I calculated the electron affinity, ionisation energy and minimum direct gap of 8 films that contain selenium with PBE, using CP2K, and put the results in the table below. The crystal structures come from a prior r2SCAN relaxation.

\begin{tabular}{lrrrrr}
\hline
crystal & crystal structure & film & electron affinity (eV) & ionisation energy (eV) & minimum direct gap (eV) \\
\hline
Ge2SnTe2Se(11-20) & P3m1 & 4.2 Å & 3.98 & 4.9 & 1.1 \\
MgSe(110) & zinc blende & 4.2 Å & 3.48 & 6.6 & 3.2 \\
Hg3Te2Se(100) & I-4m2 & 4.5 Å & 3.96 & 5.0 & 1.0 \\
ZnPbSeS(10-10) & P6\_3mc & 6.8 Å & 3.36 & 5.3 & 2.1 \\
InAgSe2(110) & I-42d & 10.7 Å & 4.61 & 5.6 & 1.0 \\
Rb2Se(110) & antifluorite & 11.5 Å & 1.74 & 3.3 & 1.6 \\
CdPbSeS(11-20) & P3m1 & 8.1 Å & 3.92 & 5.4 & 1.5 \\
HgSe(11-20) & wurtzite & 4.4 Å & 3.96 & 5.5 & 1.5 \\
\hline
\end{tabular}

Crystals with a larger electron affinity mostly have a smaller minimum direct gap, though not in every case. One case that doesn't fit is MgSe(110) compared with Rb2Se(110). The electron affinity of MgSe(110) is 3.48 eV and that of Rb2Se(110) is 1.74 eV, but the minimum direct gap of MgSe(110) (3.2 eV) is larger than the 1.6 eV of Rb2Se(110). Of all the entries, InAgSe2(110) comes out with the largest electron affinity (4.61 eV), while the smallest electron affinity belongs to Rb2Se(110) (1.74 eV).